For 15 crystals of space group I4mm I computed the bulk modulus and elastic constant C44 with PBE in the unnamed plane-wave code. The table gives the results.

```json
[
  {"crystal": "Li3AgBrCl3", "bulk modulus (GPa)": 26.25, "C44 (GPa)": 11.28},
  {"crystal": "Ca4BiSbO", "bulk modulus (GPa)": 42.58, "C44 (GPa)": 25.91},
  {"crystal": "ZrTiPb2O6", "bulk modulus (GPa)": 46.54, "C44 (GPa)": 28.17},
  {"crystal": "Ca4BiAsO", "bulk modulus (GPa)": 46.63, "C44 (GPa)": 29.97},
  {"crystal": "Ca4BiPO", "bulk modulus (GPa)": 48.39, "C44 (GPa)": 30.83},
  {"crystal": "La4BiSb", "bulk modulus (GPa)": 48.87, "C44 (GPa)": 23.48},
  {"crystal": "YTaGa6", "bulk modulus (GPa)": 83.45, "C44 (GPa)": 57.65},
  {"crystal": "HfPtBi", "bulk modulus (GPa)": 83.92, "C44 (GPa)": 22.25},
  {"crystal": "LaAl3Pd", "bulk modulus (GPa)": 85.02, "C44 (GPa)": 46.51},
  {"crystal": "HfPdBi", "bulk modulus (GPa)": 85.08, "C44 (GPa)": 24.81},
  {"crystal": "LaAl3Pt", "bulk modulus (GPa)": 91.85, "C44 (GPa)": 47.61},
  {"crystal": "AlCuAg", "bulk modulus (GPa)": 110.61, "C44 (GPa)": 70.92},
  {"crystal": "MoSiGe", "bulk modulus (GPa)": 180.57, "C44 (GPa)": 162.31},
  {"crystal": "WSiGe", "bulk modulus (GPa)": 193.37, "C44 (GPa)": 163.62},
  {"crystal": "ZrHfCrN3", "bulk modulus (GPa)": 226.21, "C44 (GPa)": 118.11}
]
```

The elastic constant C44 ranges from 11.28 GPa for Li3AgBrCl3 to 163.62 GPa for WSiGe. Broadly, the elastic constant C44 rises with the bulk modulus across the table, though not in every case. This does not hold for HfPtBi and ZrTiPb2O6. With 83.92 GPa against 46.54 GPa, HfPtBi has the higher bulk modulus, yet its elastic constant C44 is lower: 22.25 GPa against 28.17 GPa. Taking the 6 crystals that contain bismuth separately, I get a mean elastic constant C44 of 26.21 GPa. The other crystals average 78.46 GPa.